Using UPET 0.3.1 and PET-OMAD-S, we calculated the density and mean nearest-neighbour distance of 16 crystals of space group P4/mmm, and the table that follows lists them for each crystal.

| crystal | density (g/cm³) | mean nearest-neighbour distance (Å) |
|---|---|---|
| Rb2ClF | 3.142 | 3.098 |
| NbMo3 | 9.996 | 2.730 |
| ZnPd | 10.409 | 2.626 |
| TiRh | 8.694 | 2.667 |
| SrTiAl2O6 | 4.836 | 1.961 |
| CsRbI2 | 3.744 | 3.739 |
| Al2PtRh | 10.664 | 2.604 |
| Li2ClF | 2.230 | 2.292 |
| ZrTi3N4 | 6.024 | 2.087 |
| Ti2Ta2NbCo5 | 10.637 | 2.559 |
| Cs2CuSbBr6 | 4.778 | 2.864 |
| SnPbTe2 | 7.465 | 3.185 |
| LiNiH2 | 4.569 | 1.801 |
| AlGaBi2 | 8.609 | 3.219 |
| SrTa2PbO6 | 9.562 | 2.173 |
| WMo3 | 12.697 | 2.715 |

The mean nearest-neighbour distance ranges from 1.801 Å for LiNiH2 up to 3.739 Å for CsRbI2. Knowing the mean nearest-neighbour distance of a crystal here tells you little about its density, since the two show no clear connection.